Band gap, lattice parameter a and density across crystals with the cubic perovskite structure that contain oxygen

Here you will find 12 crystals with the cubic perovskite structure that contain oxygen, each with its band gap, lattice parameter a and density as calculated in SIESTA at the RPBE level. The volumes here come from RPBE, which usually makes them slightly too large and the densities slightly too small.

| crystal | band gap (eV) | a (Å) | density (g/cm³) |
|---|---|---|---|
| CaRuO3 | 0.000 | 3.9593 | 5.060 |
| SrHfO3 | 3.720 | 4.1747 | 7.169 |
| BaTiO3 | 1.676 | 4.0560 | 5.803 |
| LaAlO3 | 3.522 | 3.8354 | 6.295 |
| SrZrO3 | 3.211 | 4.2087 | 5.053 |
| ZrSnO3 | 1.825 | 4.2003 | 5.780 |
| ZrGeO3 | 1.333 | 4.1586 | 4.891 |
| AlGaO3 | 0.000 | 3.7008 | 4.741 |
| PbTiO3 | 1.684 | 3.9975 | 7.878 |
| BaBiO3 | 0.000 | 4.4825 | 7.270 |
| SrSnO3 | 0.293 | 4.1709 | 5.820 |
| YAlO3 | 2.897 | 3.7368 | 5.215 |

Take BaTiO3 and PbTiO3: their band gap hardly differs (1.676 eV versus 1.684 eV), yet their density is 5.803 g/cm³ and 7.878 g/cm³. In this table, the band gap and the density show no clear relation.